## Crystals that contain silicon: maximum zone-centre phonon frequency without LO shift and mean nearest-neighbour distance

The maximum zone-centre phonon frequency without LO shift and mean nearest-neighbour distance of 8 crystals that contain silicon were calculated with SevenNet-l3i5 in SevenNet, and the results are collected in the following table. No calculation is needed for the mean atomic mass, which follows from the composition given by the formula.

```
crystal     structure  max. phonon at Γ, no LO shift (cm⁻¹)  mean nearest-neighbour distance (Å)  mean atomic mass (u)
Si2Ge3Sn        I-4m2                                337.43                                 2.47                    65
TiSi2            Immm                                339.89                                 2.64                    35
Ba3CaSi8         Cmmm                                352.43                                 2.72                    56
NiPtRu2Si8        R3m                                385.89                                 2.39                    57
SiTeO4           Cmmm                                746.46                                 1.86                    37
SiGePbC           R3m                                783.37                                 2.27                    80
SiGe2PbO8          P3                               1060.45                                 1.72                    42
TiSiO4             C2                               1139.35                                 1.71                    23
```

A higher maximum zone-centre phonon frequency without LO shift is, for most entries, accompanied by a smaller mean nearest-neighbour distance. Compared with Si2Ge3Sn, Ba3CaSi8 combines a higher maximum zone-centre phonon frequency without LO shift (352.43 cm⁻¹ versus 337.43 cm⁻¹) with a larger mean nearest-neighbour distance (2.72 Å versus 2.47 Å), contrary to the tendency stated above. No crystal in the table exceeds the maximum zone-centre phonon frequency without LO shift of TiSiO4 (1139.35 cm⁻¹), and none falls below that of Si2Ge3Sn (337.43 cm⁻¹).